We report the formation energy and band gap of 8 crystals of 5 elements. The values were obtained from PBE calculations in Quantum ESPRESSO. The column for mean atomic mass is derived from the formula, not from the calculations.

```
crystal	formation energy (eV/atom)	mean atomic mass (u)	band gap (eV)
CaMgWMoO8 (I-4)	-2.4181	39	3.163
SrCaZrTiO6 (P4_2/m)	-3.1910	36	2.763
YScAlGaN4 (Cm)	-1.0674	36	1.472
Al2GaIn2As4P (Cm)	-0.3560	68	0.504
Li2Pd4BiAsO8 (P4mm)	-0.9942	53	0.494
Cd2Pb2Te2SeS (Pm)	-0.3931	126	0.322
GaIn5SbAs4P (Pm)	-0.1973	91	0.000
Sr4Fe2NiPtO12 (I4/mmm)	-1.7245	45	0.000
```

On the whole, the band gap and the mean atomic mass move in opposite directions, with a larger band gap mostly matching a lower mean atomic mass. The tendency does not hold for Al2GaIn2As4P and Sr4Fe2NiPtO12. Although Al2GaIn2As4P has a larger band gap, 0.504 eV compared with 0.000 eV, its mean atomic mass of 68 u is higher than the 45 u of Sr4Fe2NiPtO12. The mean band gap is 0.333 eV among the 3 crystals that contain arsenic and 1.544 eV among the others. Measured band gaps are usually larger than those obtained with PBE.